**Calculated density, band gap and mean nearest-neighbour distance for crystals that contain germanium**

SCAN calculations in GPAW supplied the density, band gap and mean nearest-neighbour distance of the 19 crystals that contain germanium in the following table. The mean atomic mass is not a calculated result. It follows directly from the chemical formula.

| crystal | density (g/cm³) | band gap (eV) | mean nearest-neighbour distance (Å) | mean atomic mass (u) |
|---|---|---|---|---|
| CsKGeH6O6 (R3) | 3.471 | 4.573 | 1.274 | 23 |
| SiGeO4 (Cmmm) | 5.318 | 3.845 | 1.807 | 27 |
| BeGeP2 (I-42d) | 3.410 | 1.144 | 2.212 | 36 |
| Be2SiGeAs4 (I-4) | 4.499 | 0.835 | 2.288 | 52 |
| Au2GeS3 (Cc) | 6.878 | 0.826 | 2.259 | 94 |
| SiGe (zinc blende) | 3.926 | 0.783 | 2.401 | 50 |
| Ca4GeBr4 (P-43m) | 2.886 | 0.694 | 2.930 | 61 |
| Si3Ge (P3m1) | 3.155 | 0.610 | 2.367 | 39 |
| Si3Ge5 (P-43m) | 4.292 | 0.579 | 2.409 | 56 |
| Si5Ge4SnC2 (Cm) | 4.373 | 0.000 | 2.131 | 48 |
| WSiGe (Cmcm) | 11.211 | 0.000 | 2.605 | 95 |
| TaGe (P6_3/mmc) | 9.901 | 0.000 | 2.518 | 127 |
| SiGe (I-4m2) | 4.998 | 0.000 | 2.572 | 50 |
| GeSnTe2 (P4/mmm) | 6.415 | 0.000 | 3.068 | 112 |
| ZnAg2Ge (Heusler) | 8.789 | 0.000 | 2.789 | 88 |
| Ba3SiGe2Sn3 (R32) | 5.450 | 0.000 | 3.013 | 105 |
| AlMoGe (P3_212) | 7.332 | 0.000 | 2.613 | 65 |
| NbGe3 (Pm-3n) | 7.734 | 0.000 | 2.631 | 78 |
| GeS (rock salt) | 4.455 | 0.000 | 2.692 | 52 |

GeSnTe2 shows the largest mean nearest-neighbour distance in the table (3.068 Å), CsKGeH6O6 the smallest (1.274 Å). Sorting the table by mean nearest-neighbour distance shows the mean atomic mass increasing for the most part.

A departure from this is found for Ca4GeBr4 and TaGe. Although the mean nearest-neighbour distance of Ca4GeBr4 is larger (2.930 Å versus 2.518 Å), its mean atomic mass is lower (61 u versus 127 u). Another exception is found for GeS and Au2GeS3. The mean nearest-neighbour distance of GeS (2.692 Å) is larger than that of Au2GeS3 (2.259 Å), whereas the mean atomic mass of GeS, at 52 u, is lower than the 94 u obtained for Au2GeS3. With nearly equal mean nearest-neighbour distance, 2.288 Å for Be2SiGeAs4 and 2.259 Å for Au2GeS3, the two crystals differ clearly in mean atomic mass: 52 u against 94 u.